Calculated minimum direct gaps for crystals of space group P3m1

Here are calculated values for 6 crystals of space group P3m1, covering minimum direct gaps, obtained with RPBE+D3(BJ) using PySCF. These calculations start from structures that had already been relaxed with PBEsol. The mean atomic mass is included for reference and follows from the formula, not from any calculation.

```
crystal,minimum direct gap (eV),mean atomic mass (u)
AlGa2N3,2.434,34.74
AlGa2As3,0.814,65.20
AlGa2Sb3,0.377,88.62
HgZnTe2,0.346,130.29
MgZnCd2O4,0.248,47.31
Al3P2N,0.151,26.15
```

The minimum direct gap is largest for AlGa2N3, at 2.434 eV, and smallest for Al3P2N, at 0.151 eV. Sorting by mean atomic mass tells little about the minimum direct gap here, as the two do not appear to be related.